With PBE in VASP, we calculate the volume per atom, effective electron mass and minimum direct gap of 8 crystals that contain selenium and list them below.

<table>
<tr><th>crystal</th><th>structure</th><th>volume per atom (Å³)</th><th>electron mass (mₑ)</th><th>minimum direct gap (eV)</th></tr>
<tr><td>CdPb6Te5Se2</td><td>R3m</td><td>43.40</td><td>0.637</td><td>1.06</td></tr>
<tr><td>RbAgSe</td><td>I4/mmm</td><td>42.45</td><td>0.419</td><td>1.80</td></tr>
<tr><td>K2Na2GeSe4</td><td>Fddd</td><td>31.71</td><td>0.251</td><td>1.46</td></tr>
<tr><td>SiGeSnSe6</td><td>Cc</td><td>29.95</td><td>0.334</td><td>1.22</td></tr>
<tr><td>AgAuSe</td><td>Cmme</td><td>29.90</td><td>0.483</td><td>1.42</td></tr>
<tr><td>SrMgTeSe</td><td>R3m</td><td>28.85</td><td>0.168</td><td>1.76</td></tr>
<tr><td>Cd6SeS5</td><td>P3m1</td><td>26.69</td><td>0.104</td><td>0.69</td></tr>
<tr><td>Zn4Te2SeS</td><td>Pm</td><td>25.62</td><td>0.090</td><td>0.37</td></tr>
</table>

On the whole, the crystals with the larger effective electron mass also have the larger volume per atom. Compare AgAuSe and K2Na2GeSe4. The effective electron mass of AgAuSe is larger, 0.483 mₑ against 0.251 mₑ, but its volume per atom is smaller: 29.90 Å³ against 31.71 Å³. The volume per atom is largest for CdPb6Te5Se2 and smallest for Zn4Te2SeS: 43.40 Å³ against 25.62 Å³.